# Crystals that contain tin and their mean nearest-neighbour distance and effective hole mass

The table below lists the mean nearest-neighbour distance and effective hole mass of 10 crystals that contain tin, calculated with LAK in VASP.

```
crystal           mean nearest-neighbour distance (Å)  hole mass (mₑ)
Ti2SnPb3O9 (Cm)                                2.0501           0.710
HfGe2SnO8 (Cmm2)                               1.9412           1.710
Cd4SiSnO8 (P2/m)                               2.0478           5.875
K2SnBr6 (P4/mnc)                               2.8109           1.231
HfSnO4 (P-42_1m)                               2.0756           1.746
Si2Ge3Sn (Cc)                                  2.4678           0.133
SiSnC2 (R3m)                                   1.9595           0.409
Si4GeSn (P3m1)                                 2.4324           0.190
SnC7 (P-43m)                                   1.7279           0.349
HfSiSn2O8 (Immm)                               1.9148           1.661
```

Start with the extremes: the mean nearest-neighbour distance is largest for K2SnBr6, at 2.8109 Å, and smallest for SnC7, at 1.7279 Å. There is no clear tendency between mean nearest-neighbour distance and effective hole mass among these crystals. A similar mean nearest-neighbour distance does not mean a similar effective hole mass. Ti2SnPb3O9 and Cd4SiSnO8 have a mean nearest-neighbour distance of 2.0501 Å and 2.0478 Å, but an effective hole mass of 0.710 mₑ and 5.875 mₑ.